For this exercise we take 10 crystals of space group P3m1 and tabulate their product of resistivity and mean free path, elastic constant C44 and Drude plasma energy, values that were calculated with r2SCAN using the unnamed plane-wave code.

```
crystal   resistivity × mean free path (×10⁻¹⁶ Ω m²)  C44 (GPa)  Drude plasma energy (eV)
TiCuAg                                         9.280      38.38                       4.6
Al3CuPt                                       16.830      78.87                       5.4
Cu2AgRu                                        7.357      41.43                       6.3
TiMoSi                                        15.999      56.07                       3.8
Hf2NbC2N                                      15.822     201.35                       4.5
ZrMoN                                         14.489      85.30                       4.5
TiVCN                                         21.118      90.99                       3.0
HfNbN                                         29.897     114.83                       2.8
V2WCN2                                        37.937     258.91                       1.8
AlNiCu                                         8.599      57.83                       6.1
```

The elastic constant C44 and the product of resistivity and mean free path tend to rise together: where the elastic constant C44 is higher, the product of resistivity and mean free path is usually larger too. A case that runs against it is Hf2NbC2N, whose elastic constant C44 of 201.35 GPa exceeds the 78.87 GPa of Al3CuPt, while its product of resistivity and mean free path of 15.822 ×10⁻¹⁶ Ω m² is smaller than the value for Al3CuPt, 16.830 ×10⁻¹⁶ Ω m².

Likewise, ZrMoN has a higher elastic constant C44 than TiMoSi (85.30 GPa versus 56.07 GPa), but its product of resistivity and mean free path is smaller, with 14.489 ×10⁻¹⁶ Ω m² for ZrMoN compared with 15.999 ×10⁻¹⁶ Ω m² for TiMoSi. Taking the 3 crystals that contain carbon as one group, we find a mean elastic constant C44 of 183.75 GPa, and for all other crystals 67.53 GPa.